# Calculated ionisation energy and minimum direct gap of films that contain gallium

You'll find 11 films that contain gallium listed below together with their ionisation energy and minimum direct gap, each calculated with PBEsol using GPAW 26.7.0.

| crystal | crystal structure | film | ionisation energy (eV) | minimum direct gap (eV) |
|---|---|---|---|---|
| Li2Ga2SeS3(11-20) | – | 8 Å, Se at the surface | 5.83 | 1.892 |
| GaAlN2(11-20) | R3m | 9.4 Å | 5.78 | 2.217 |
| AlGa2As3(010) | Imm2 | 18.1 Å | 5.10 | 1.174 |
| GaAgAsBr(010) | Cc | 8.3 Å | 5.06 | 1.119 |
| Ga2AsP(11-20) | R3m | 4.0 Å | 5.01 | 0.752 |
| Al2GaInSb4(010) | Cm | 4.4 Å | 5.00 | 1.358 |
| Ga5InAs6(010) | Cm | 18.2 Å | 4.91 | 0.697 |
| Ga2SbAs(11-20) | R3m | 8.3 Å | 4.76 | 0.938 |
| Ga2InSbAs2(100) | Imm2 | 8.4 Å | 4.76 | 0.964 |
| Al2Ga4Sb3As3(010) | Cm | 18.8 Å | 4.68 | 0.274 |
| GaInAsN(11-20) | R3m | 7.2 Å | 4.47 | 0.478 |

The ionisation energy is highest for Li2Ga2SeS3(11-20), at 5.83 eV, and lowest for GaInAsN(11-20), at 4.47 eV. On the whole, crystals with a higher ionisation energy also have a larger minimum direct gap, though not without exceptions. Take GaAgAsBr(010) and Al2GaInSb4(010), which do not fit: the ionisation energy of GaAgAsBr(010) is higher (5.06 eV, against 5.00 eV for Al2GaInSb4(010)), whilst its minimum direct gap is smaller (1.119 eV, against 1.358 eV). Likewise, Ga2AsP(11-20) has an ionisation energy of 5.01 eV and Ga2InSbAs2(100) one of 4.76 eV, so the ionisation energy of Ga2AsP(11-20) is higher. Even so, the minimum direct gap of Ga2AsP(11-20) (0.752 eV) is smaller than that of Ga2InSbAs2(100) (0.964 eV).